**Films that contain gallium, with calculated minimum direct gap and electron affinity**

Listed here are 18 films that contain gallium together with their minimum direct gap and electron affinity. The values were computed with HSE06 in VASP 6.6.1. The structures used were those relaxed previously with r2SCAN, a separate method.

```
crystal	crystal structure	film	minimum direct gap (eV)	electron affinity (eV)
ScGaN2(11-20)	P3m1	10.1 Å	2.938	2.03
GaIn4As5(11-20)	R3m	4.2 Å	2.316	3.32
YAl2GaN4(010)	C2/m	6.1 Å	2.090	2.31
Al4GaSb2As3(11-20)	R3m	8.3 Å	1.923	3.92
GaCuSe2(110)	I-42d	5.9 Å	1.903	4.47
Al2GaSb3(11-20)	P3m1	8.7 Å	1.778	3.85
Ga2InSbAs2(100)	Imm2	8.4 Å	1.685	3.56
GaSb(110)	zinc blende	8.6 Å	1.671	3.72
Ga3In2SbAs4(11-20)	R3m	8.4 Å	1.631	3.62
Ga2GeS(110)	I-42d	11.9 Å	1.629	3.75
GaIn2Sb2As(11-20)	P3m1	8.8 Å	1.385	3.71
GaIn3Sb2As2(010)	Cm	8.8 Å	1.375	3.74
GaTlSe2(100)	I4/mcm	11.9 Å	1.304	4.93
GaIn3Te2Se2(100)	C2	12.2 Å	1.192	4.36
Al2Ga3Sb5(100)	Imm2	6.5 Å	0.833	4.53
Al4GaSb5(100)	Imm2	6.5 Å	0.826	4.68
GaIn2Sb3(010)	Imm2	20.3 Å	0.813	3.97
GaN(110)	rock salt	7.5 Å	0.465	4.81
```

The largest minimum direct gap in the table is that of ScGaN2(11-20), at 2.938 eV, and the smallest is that of GaN(110), at 0.465 eV. As a tendency, the crystals whose electron affinity is larger show a smaller minimum direct gap. One departure from this concerns GaCuSe2(110) and GaIn2Sb2As(11-20). Although the electron affinity of GaCuSe2(110) is larger, at 4.47 eV against 3.71 eV, its minimum direct gap is larger, at 1.903 eV against 1.385 eV. Al4GaSb2As3(11-20) and GaIn2Sb3(010) have nearly the same electron affinity (3.92 eV and 3.97 eV) but clearly different values of minimum direct gap (1.923 eV and 0.813 eV).